This data set holds 14 crystals that contain gallium with their volume per atom and band gap, all calculated with LDA using the unnamed code.

| crystal | volume per atom (Å³) | band gap (eV) |
|---|---|---|
| ScGa (Cmcm) | 18.7 | 0.00 |
| Nb4GaSe8 (F-43m) | 20.9 | 0.00 |
| GaPt3 (Cu3Au type) | 14.4 | 0.00 |
| GaPt (P2_13) | 14.4 | 0.00 |
| GaSb (Immm) | 22.1 | 0.00 |
| Ga2AsN (Cm) | 15.8 | 0.00 |
| GaAlAs2 (P-4m2) | 22.1 | 1.03 |
| GaP (wurtzite) | 19.6 | 1.29 |
| InGaZnO4 (R3m) | 11.3 | 1.32 |
| ScGa7N8 (Fmm2) | 11.0 | 1.50 |
| Ga2O3 (Cmcm) | 8.9 | 1.79 |
| GaN (zinc blende) | 11.1 | 1.96 |
| Al2Ga3N5 (P3m1) | 10.7 | 2.39 |
| GaAlN2 (P-4m2) | 10.6 | 3.06 |

In most pairs of crystals, the one with the larger band gap had the smaller volume per atom. Not every pair followed it. GaAlAs2 had a larger band gap than ScGa (1.03 eV against 0.00 eV), but a volume per atom of 22.1 Å³, which was larger than the 18.7 Å³ of ScGa. Another exception was found for GaP, which had a larger band gap than GaPt3 (1.29 eV and 0.00 eV) but a volume per atom that was larger (19.6 Å³ and 14.4 Å³). The mean volume per atom was 11.8 Å³ for the 5 crystals that contain nitrogen and 16.9 Å³ for the rest.